Mean nearest-neighbour distance, formation energy, lattice parameter b and density of crystals of space group P2/m that contain nitrogen

The table below lists mean nearest-neighbour distance, formation energy, lattice parameter b and density for 13 crystals of space group P2/m that contain nitrogen, calculated with MACE-MPA-0 in MACE 0.3.16.

| crystal | mean nearest-neighbour distance (Å) | formation energy (eV/atom) | b (Å) | density (g/cm³) |
|---|---|---|---|---|
| Y6ScGaN8 | 2.3591 | -1.48 | 3.3889 | 5.7 |
| ScAl5In2N8 | 2.0995 | -0.86 | 3.0431 | 5.4 |
| Hf2TiCrN4 | 2.1641 | -1.42 | 3.1388 | 10.2 |
| Y6ScInN8 | 2.3978 | -1.50 | 3.4326 | 5.9 |
| Y6ScAlN8 | 2.3592 | -1.59 | 3.3797 | 5.5 |
| Y6ScBN8 | 2.2744 | -1.21 | 3.2894 | 5.4 |
| ScAlGaInN4 | 2.1465 | -0.68 | 3.1273 | 6.1 |
| ZrTi7N8 | 2.1196 | -1.75 | 3.0382 | 5.6 |
| ScGa2InN4 | 2.1674 | -0.40 | 3.1660 | 6.7 |
| Hf2TiTaN4 | 2.2035 | -1.59 | 3.1489 | 12.2 |
| Hf2VN3 | 2.1857 | -1.54 | 3.1422 | 11.4 |
| TiCr2MoN4 | 2.0642 | -0.69 | 2.9625 | 7.0 |
| YSc2AlN4 | 2.2338 | -1.55 | 3.2109 | 4.7 |

- Lattice parameter b generally follows mean nearest-neighbour distance: crystals whose mean nearest-neighbour distance is larger mostly have a larger lattice parameter b.
- Y6ScAlN8 and Y6ScGaN8 run against this tendency. Y6ScAlN8 has the larger mean nearest-neighbour distance, 2.3592 Å against 2.3591 Å, yet its lattice parameter b is smaller: 3.3797 Å against 3.3889 Å.
- Averaged over the 5 crystals that contain yttrium, lattice parameter b is 3.3403 Å. Over the other crystals it is 3.0959 Å.
- Replacing one element by the next heavier one in its group raises lattice parameter b each time: Y6ScBN8 3.2894 Å, Y6ScAlN8 3.3797 Å, Y6ScGaN8 3.3889 Å, Y6ScInN8 3.4326 Å.